## Computed values for crystals that contain tantalum: volumes per atom

Using PET-OMAD-S as implemented in UPET 0.3.1, the volumes per atom were computed for 8 crystals that contain tantalum. The table summarizes these values. The mean atomic mass is derived from the composition given by the formula, not from any calculation.

```
crystal     structure  volume per atom (Å³)  mean atomic mass (u)
TaAgAs2          R-3m                  18.0                   110
Zr2HfTaGe4       Pmmm                  18.0                   104
TaWSi2Ge2          Cm                  14.6                    94
TaNb2VC2           Cm                  13.0                    74
TaVP2              C2                  14.3                    73
TaNbRe2Si8        P-1                  13.6                    73
Ti2Ta2NbC5        R3m                  10.5                    61
Ta2NbSi3C6       P3m1                  12.2                    51
```

The 4 crystals that contain niobium have a mean volume per atom of 12.3 Å³, compared with 16.2 Å³ for the others. The volume per atom and the mean atomic mass tend to rise together: most crystals with a larger volume per atom also have a higher mean atomic mass. The comparison of TaVP2 with TaNb2VC2 runs against this pattern. Although TaVP2 has a larger volume per atom (14.3 Å³ versus 13.0 Å³), its mean atomic mass of 73 u is lower than that of TaNb2VC2 (74 u).